Calculations with WC, carried out in GPAW, yielded the work function and density of states near the Fermi level of the 18 films that contain silicon shown in the table. Prior to these calculations, the structures were relaxed with PBEsol.

| crystal | crystal structure | film | work function (eV) | DOS within 0.2 eV of the Fermi level (states/eV per atom) |
|---|---|---|---|---|
| VSi2(0001) | P6_222 | 6.3 Å | 4.22 | 1.056 |
| Fe2Si(001) | I4/mmm | 13.2 Å | 4.64 | 0.939 |
| HfSi(100) | Pnma | 3.4 Å | 3.23 | 0.875 |
| TiPtSi2(010) | P2_1/m | 7.4 Å | 4.46 | 0.789 |
| TiSiGe(001) | C2/c | 4.3 Å | 3.98 | 0.754 |
| FeSi2(110) | – | 8 Å, Fe at the surface | 4.83 | 0.706 |
| Ta2NbSi6(001) | – | 13 Å, Ta at the surface | 4.22 | 0.653 |
| TiSi2(100) | Fddd | 7.1 Å | 3.94 | 0.631 |
| MnSi(001) | P2_13 | 4.5 Å | 4.45 | 0.628 |
| ZrTiSi2(100) | Pmn2_1 | 7.4 Å | 3.76 | 0.600 |
| HfTaNbSi6(001) | – | 13 Å, Hf at the surface | 3.54 | 0.579 |
| Pt2SiGe(010) | Pmc2_1 | 6.0 Å | 4.82 | 0.570 |
| CoSi2(110) | – | 10 Å, Co at the surface | 4.68 | 0.488 |
| TaNbMoSi6(001) | – | 13 Å, Mo at the surface | 4.46 | 0.478 |
| Si2Sn9(001) | – | 9 Å, Si at the surface | 4.12 | 0.476 |
| TaNbWSi6(001) | – | 13 Å, W at the surface | 4.57 | 0.465 |
| CaSi2(10-11) | R-3m | 16.1 Å | 3.86 | 0.361 |
| Si7C(010) | Cm | 7.3 Å | 4.90 | 0.210 |

The density of states near the Fermi level and the work function vary largely independently of each other in the table.